# Computed volume per atom, formation energy and minimum optical phonon frequency of crystals that contain selenium

The values of volume per atom, formation energy and minimum optical phonon frequency shown here for 12 crystals that contain selenium come from MACE-MPA-0+D3(BJ) calculations carried out in MACE 0.3.16.

| crystal | volume per atom (Å³) | formation energy (eV/atom) | min. optical phonon at Γ (cm⁻¹) |
|---|---|---|---|
| Mo4SeS7 (P3m1) | 18.0 | −0.9502 | 15.33 |
| Ga8Se5S3 (P3m1) | 23.7 | −0.6407 | 14.75 |
| Cd2TeSe (P-4m2) | 31.8 | −0.4529 | 29.42 |
| GeSn2Se6 (P-31m) | 24.4 | −0.3303 | 41.16 |
| NbAu3Te3Se (R3m) | 27.4 | −0.1940 | 16.54 |
| NaLiNb2Se6 (R3) | 22.7 | −0.7265 | 30.77 |
| LiPSe2 (Cm) | 19.2 | −0.5427 | 53.28 |
| LiAsSe2 (Cm) | 20.6 | −0.6092 | 51.43 |
| ZrPtSe2S2 (Pm) | 21.7 | −0.8756 | 80.61 |
| ScAgSeO (I4_1md) | 17.2 | −1.4798 | −242.37 |
| Mo3SeS5 (Cm) | 18.0 | −0.9451 | 148.38 |
| HfSn3Se3S5 (Pm) | 23.2 | −0.7578 | 24.66 |

Crystals with a higher formation energy mostly show a larger volume per atom as well, with some exceptions. One exception is LiPSe2 against HfSn3Se3S5: LiPSe2 has the higher formation energy (−0.5427 eV/atom against −0.7578 eV/atom), yet its volume per atom is smaller, at 19.2 Å³ compared with 23.2 Å³. As is usual, the table gives imaginary phonon frequencies as negative values. Any structure with such a value is not stable in this form. These results say nothing about whether every crystal here can actually be made. Some are known only from calculations.